### Densities of states near the Fermi level for a set of crystals of space group Pmn2_1

Listed: densities of states near the Fermi level of 9 crystals of space group Pmn2_1, computed with LDA in CP2K 2026.2. A separate PBEsol relaxation preceded these calculations. No calculation was needed for the mean atomic mass, which follows directly from the formula.

```
crystal,mean atomic mass (u),DOS within 0.2 eV of the Fermi level (states/eV per atom)
Si2GeC,35.20,0.127
TiNiSi2,40.68,0.347
CoCuSi2,44.66,0.358
ZnCuSi2,46.27,0.364
SiGe2C,46.34,0.241
ZrTiSi2,48.82,0.287
InNi2Sb,88.49,0.392
CuAg2Sn,99.50,0.254
InCuAgSn,101.24,0.353
```

InNi2Sb has the highest density of states near the Fermi level in the table, at 0.392 states/eV per atom. Si2GeC has the lowest, at 0.127 states/eV per atom. No consistent trend links the density of states near the Fermi level to the mean atomic mass across these crystals. For CoCuSi2 and InCuAgSn, the density of states near the Fermi level is nearly identical (0.358 states/eV per atom, 0.353 states/eV per atom), while the mean atomic mass is clearly different (44.66 u, 101.24 u).